Listed here are 10 crystals of three elements together with their elastic constant C44, Debye temperature and Poisson's ratio, each obtained from a PET-OMAD-S calculation in UPET.

| crystal | C44 (GPa) | elastic Debye temperature (K) | Poisson's ratio |
|---|---|---|---|
| In2TeC (R-3m) | 24.4 | 240.89 | 0.337 |
| HgBiAs (R3m) | 10.7 | 110.40 | 0.326 |
| HgRhPb4 (I422) | 11.0 | 127.83 | 0.392 |
| HfAlAu2 (Heusler) | 33.2 | 156.82 | 0.432 |
| MgPdF6 (R-3) | 48.1 | 376.83 | 0.159 |
| Cu3AgRu4 (R-3m) | 80.9 | 371.91 | 0.349 |
| TiAlN2 (P-4m2) | 102.9 | 682.24 | 0.320 |
| Al2AsP (P2_13) | 42.6 | 426.81 | 0.267 |
| Sc2GaAg (P4/mmm) | 58.7 | 301.99 | 0.320 |
| Mg5ZnTe6 (P31m) | 10.9 | 183.13 | 0.347 |

Taken as a whole, the table shows a tendency for the Debye temperature to be higher in crystals whose elastic constant C44 is higher. Not every pair follows the pattern. For Cu3AgRu4 and Al2AsP, the elastic constants C44 are 80.9 GPa and 42.6 GPa, so Cu3AgRu4 has the higher elastic constant C44, yet the Debye temperatures are 371.91 K and 426.81 K, and the Debye temperature of Cu3AgRu4 is the lower one. Of all entries, HgBiAs has the lowest elastic constant C44 at 10.7 GPa, and TiAlN2 the highest at 102.9 GPa.